**Band gaps of crystals that contain bismuth**

For 8 crystals that contain bismuth we have calculated the band gaps with HSE06, using VASP, and the results are collected in the following table. The geometry of each crystal comes from an earlier relaxation with PBE, which is a different method from the one used here. The mean atomic mass needs no calculation of this kind, since the formula determines it.

| crystal | band gap (eV) | mean atomic mass (u) |
|---|---|---|
| Cs5Sr2BiSb2 (I4mm) | 0.66 | 129 |
| InBi (wurtzite) | 0.00 | 162 |
| BaNaTiBiO6 (F-43m) | 1.94 | 51 |
| ScBiO3 (R3m) | 4.14 | 60 |
| Bi3Sb5 (Cm) | 0.00 | 154 |
| CuBiBr4 (Cmmm) | 1.82 | 99 |
| Y2NbBiO7 (Imma) | 3.09 | 54 |
| GaBiO3 (R3c) | 4.34 | 65 |

- Averaged over the 4 crystals that contain oxygen, the band gap comes to 3.38 eV, compared with 0.62 eV for the rest.
- Crystals with a higher mean atomic mass tend to have a smaller band gap, though the rule is not without exceptions.
- Compare GaBiO3 with BaNaTiBiO6. The mean atomic mass is 65 u for GaBiO3 and 51 u for BaNaTiBiO6, so that of GaBiO3 is higher. Even so, the band gap of GaBiO3, 4.34 eV, is larger than that of BaNaTiBiO6, 1.94 eV.

A word of caution is in order: the calculations do not establish that each of these crystals can be made, and some of them exist only on paper.